Minimum direct gaps across crystals of space group I4/m

For 15 crystals of space group I4/m, we calculated the minimum direct gaps. The calculations used PBEsol and were carried out in GPAW. The mean atomic mass is not a computed result. It follows directly from each formula.

| crystal | minimum direct gap (eV) | mean atomic mass (u) |
|---|---|---|
| Rb2KScF6 | 6.737 | 36.9 |
| CsRb2ScF6 | 6.311 | 46.3 |
| K4NaCl5 | 5.047 | 35.7 |
| Ca2ZrSnO6 | 4.309 | 38.6 |
| Sr2LaNbO6 | 3.282 | 50.3 |
| Ca2ScNbO6 | 3.200 | 31.4 |
| BaTiO3 | 2.752 | 46.6 |
| La2AlBiO6 | 2.478 | 61.0 |
| HfSnPb2O6 | 2.349 | 80.8 |
| LaLu2AlO6 | 2.267 | 61.2 |
| HfPbO3 | 2.236 | 86.7 |
| Ca2TiPbO6 | 1.688 | 43.1 |
| Ca2SnPbO6 | 1.281 | 50.2 |
| La2ReO5 | 1.053 | 68.0 |
| In2Te5 | 0.829 | 123.9 |

Rb2KScF6 has the largest minimum direct gap in the table. The smallest belongs to In2Te5. In most cases, the crystals with the larger minimum direct gap show the lower mean atomic mass. CsRb2ScF6 and Ca2ScNbO6 go against this tendency. CsRb2ScF6 has the larger minimum direct gap, 6.311 eV against 3.200 eV. Yet its mean atomic mass is higher, 46.3 u against 31.4 u. Among the crystals, 3 contain scandium. Their mean minimum direct gap is 5.416 eV, compared with 2.464 eV for the others.